The table below lists the density of states near the Fermi level and maximum atomic spin moment of 10 films that contain cobalt, calculated with PBEsol in GPAW. The crystal structures had been relaxed with PBE before these calculations.

| crystal | crystal structure | film | DOS within 0.2 eV of the Fermi level (states/eV per atom) | max. spin moment of an atom (μB) |
|---|---|---|---|---|
| FeCoB2(100) | Pmn2_1 | 4.5 Å | 0.673 | 1.801 |
| AlCoCu(110) | half-Heusler | 7.8 Å | 0.865 | 1.305 |
| FeCoB(110) | Fmmm | 5.4 Å | 0.901 | 2.666 |
| CoCu2(0001) | P-3m1 | 12.7 Å | 0.904 | 1.610 |
| Fe3Co(010) | Cmmm | 4.0 Å | 0.969 | 2.682 |
| Al2CoRh(110) | P4/mmm | 4.2 Å | 1.018 | 0.760 |
| Co2Ir(0001) | – | 12 Å, Ir at the surface | 1.023 | 1.756 |
| AlCo(11-20) | R-3m | 5.4 Å | 1.032 | 1.088 |
| MnFe2Co(110) | P4mm | 4.0 Å | 1.079 | 3.657 |
| Fe3Co2(001) | – | 9 Å, Co at the surface | 1.462 | 2.424 |

- Of all entries, MnFe2Co(110) has the largest maximum atomic spin moment at 3.657 μB, while Al2CoRh(110) has the smallest at 0.760 μB.
- No clear relation between density of states near the Fermi level and maximum atomic spin moment shows up in this table.
- Averaged over the 5 crystals that contain iron, the maximum atomic spin moment is 2.646 μB, against 1.304 μB for the rest.